My calculations with r2SCAN in VASP 6.6.1 gave the band gaps of the 8 crystals of space group P3m1 that contain tin shown in the table. For the geometry of each crystal I used structures relaxed earlier with PBEsol. Unlike the other columns, the mean atomic mass comes from the formula and not from the calculations.

```
crystal    mean atomic mass (u)  band gap (eV)
Ag5Au4Sn3                140.28          0.000
Si2Ge2SnC                 55.36          0.000
CoNiSn                    78.78          0.000
InCuAgSn                 101.24          0.000
Si5Sn                     43.19          0.170
CsNaSnF6                  43.18          6.176
CsKSnF6                   44.97          6.444
CsRbSnF6                  50.12          6.499
```

There is a rough trend in the table. The crystals with a larger band gap usually have a lower mean atomic mass. An example that breaks the pattern is CsRbSnF6 compared with Si5Sn. Its band gap (6.499 eV) is larger than that of Si5Sn (0.170 eV), and still its mean atomic mass (50.12 u) is higher than the 43.19 u of Si5Sn. I also looked at the series CsNaSnF6 6.176 eV, CsKSnF6 6.444 eV, CsRbSnF6 6.499 eV. Here a single element is replaced by the next one down its group, and each replacement raises the band gap. Averaged over the 3 crystals that contain fluorine, the band gap is 6.373 eV. For the remaining crystals the average is 0.034 eV.